## Data set: maximum zone-centre phonon frequency without LO shift, bulk modulus and density of crystals that contain nitrogen

Each row holds one of 15 crystals that contain nitrogen, with its maximum zone-centre phonon frequency without LO shift, bulk modulus and density as calculated by PET-OMAD-S in UPET.

<table>
<tr><th>crystal</th><th>structure</th><th>max. phonon at Γ, no LO shift (cm⁻¹)</th><th>bulk modulus (GPa)</th><th>density (g/cm³)</th></tr>
<tr><td>GaInAsN</td><td>R3m</td><td>476.7</td><td>74</td><td>6.1</td></tr>
<tr><td>TiNb3N4</td><td>Pm-3m</td><td>495.3</td><td>308</td><td>7.7</td></tr>
<tr><td>TaNbN</td><td>P4/nmm</td><td>584.5</td><td>233</td><td>12.3</td></tr>
<tr><td>Zr3CN2</td><td>C2/m</td><td>588.5</td><td>232</td><td>7.2</td></tr>
<tr><td>Zr2Hf2CN3</td><td>Imm2</td><td>601.6</td><td>242</td><td>10.4</td></tr>
<tr><td>ZrNb7N8</td><td>Cmmm</td><td>624.4</td><td>296</td><td>8.3</td></tr>
<tr><td>TiNbN2</td><td>C2/m</td><td>629.1</td><td>277</td><td>7.1</td></tr>
<tr><td>HfTa2Nb2N5</td><td>I4/mmm</td><td>632.3</td><td>295</td><td>12.4</td></tr>
<tr><td>LaSc6GaN8</td><td>C2/m</td><td>637.3</td><td>181</td><td>5.2</td></tr>
<tr><td>Y3Ga2InN6</td><td>P3m1</td><td>661.6</td><td>127</td><td>5.5</td></tr>
<tr><td>AlIn2As2N</td><td>Cm</td><td>667.6</td><td>76</td><td>5.5</td></tr>
<tr><td>MgAl2GeN4</td><td>I-4</td><td>704.0</td><td>176</td><td>3.9</td></tr>
<tr><td>Mg2Ge2N3Cl3</td><td>R3</td><td>740.9</td><td>78</td><td>3.8</td></tr>
<tr><td>Si3Ge3N8</td><td>R3</td><td>894.0</td><td>223</td><td>4.7</td></tr>
<tr><td>AlB2N3</td><td>P3m1</td><td>1148.1</td><td>282</td><td>3.4</td></tr>
</table>

HfTa2Nb2N5 has the highest density in the table, at 12.4 g/cm³, and AlB2N3 has the lowest, at 3.4 g/cm³. In most cases, a crystal whose maximum zone-centre phonon frequency without LO shift is higher has a lower density. The tendency does not hold for HfTa2Nb2N5 and GaInAsN. Although HfTa2Nb2N5 has a higher maximum zone-centre phonon frequency without LO shift (632.3 cm⁻¹, against 476.7 cm⁻¹ for GaInAsN), its density of 12.4 g/cm³ is higher than the 6.1 g/cm³ of GaInAsN. HfTa2Nb2N5 and LaSc6GaN8 have nearly the same maximum zone-centre phonon frequency without LO shift (632.3 cm⁻¹ and 637.3 cm⁻¹) but clearly different densities (12.4 g/cm³ and 5.2 g/cm³). For the 5 crystals that contain niobium, the density averages 9.6 g/cm³, compared with 5.6 g/cm³ for the rest.

Some of these crystals exist only on paper, and the calculations do not show whether all of them can be made.